Results for crystals of space group C2/m: minimum optical phonon frequency, transverse speed of sound and maximum zone-centre phonon frequency without LO shift

The minimum optical phonon frequency, transverse speed of sound and maximum zone-centre phonon frequency without LO shift shown here for 18 crystals of space group C2/m come from SevenNet-l3i5 calculations run in SevenNet.

```
crystal,min. optical phonon at Γ (cm⁻¹),transverse speed of sound (km/s),"max. phonon at Γ, no LO shift (cm⁻¹)"
AlInCu2O4,102,3.03,699.0
TiW6,69,1.95,220.2
La2YAg3O6,52,2.08,576.9
Ba2PbBiS6,-41,1.26,254.5
Ca2BiSbO6,61,2.89,650.1
Fe3Co2Pd5,-38,2.48,263.2
IrGe,56,1.86,256.0
Co2NiCuSn4,64,1.54,236.6
Sr2HfRuO6,55,2.81,778.4
Y6AlN7,-310,4.13,559.1
La2ScInO6,47,3.09,637.0
LuY5Ta2O14,-102,3.22,902.2
Al2Ga2GeO8,110,4.25,797.1
Y6AlGaN8,49,3.58,587.3
Lu2Sn2O7,-58,2.33,863.2
Ta2Br,42,1.27,159.8
TaSbO5,26,3.44,939.5
CaCdF4,83,2.62,356.8
```

There is a general tendency here: the transverse speed of sound is mostly higher where the maximum zone-centre phonon frequency without LO shift is higher. Lu2Sn2O7 doesn't follow this tendency: its maximum zone-centre phonon frequency without LO shift is higher than that of Y6AlN7 (863.2 cm⁻¹ against 559.1 cm⁻¹), yet its transverse speed of sound is lower (2.33 km/s against 4.13 km/s). The mean transverse speed of sound is 3.75 km/s across the 4 crystals that contain aluminium, compared with 2.35 km/s across the others.

Where you see a negative value in the phonon table, read it as an imaginary frequency. Any such mode tells us this form of the structure is not stable.